For 10 films with (001) faces, the ionisation energy and band gap given below were obtained from r2SCAN calculations performed in VASP. Structural relaxation preceded the calculations and was carried out with PBE.

```
crystal        crystal structure                     film  ionisation energy (eV)  band gap (eV)
SnSe2(001)                 Fd-3m                    8.3 Å                     5.9           0.58
LuN(001)               rock salt                   14.3 Å                     3.5           0.62
SnO2(001)                 rutile                    4.9 Å                     6.5           0.78
MgO(001)                   Pm-3n                    9.4 Å                     4.5           1.06
Ge3SeO5(001)                   –  11 Å, Se at the surface                     6.6           1.62
K3Ag2F5(001)                   –  14 Å, Ag at the surface                     6.4           2.15
Si5Se2O8(001)                  –   9 Å, Se at the surface                     6.8           2.83
LaNbO4(001)               I4_1/a                   14.7 Å                     7.2           4.32
SiGeO4(001)               P2_1/c                    4.7 Å                     8.5           4.76
PbF2(001)                   Pnma                   15.7 Å                     6.8           4.85
```

SiGeO4(001) has the highest ionisation energy in the table (8.5 eV), and LuN(001) the lowest ionisation energy (3.5 eV). In most cases, the band gap is larger where the ionisation energy is higher. LaNbO4(001) and PbF2(001) run counter to this trend. The ionisation energy is 7.2 eV for LaNbO4(001) and 6.8 eV for PbF2(001), whereas the band gap is 4.32 eV and 4.85 eV, so that the band gap of LaNbO4(001) is smaller despite its higher ionisation energy.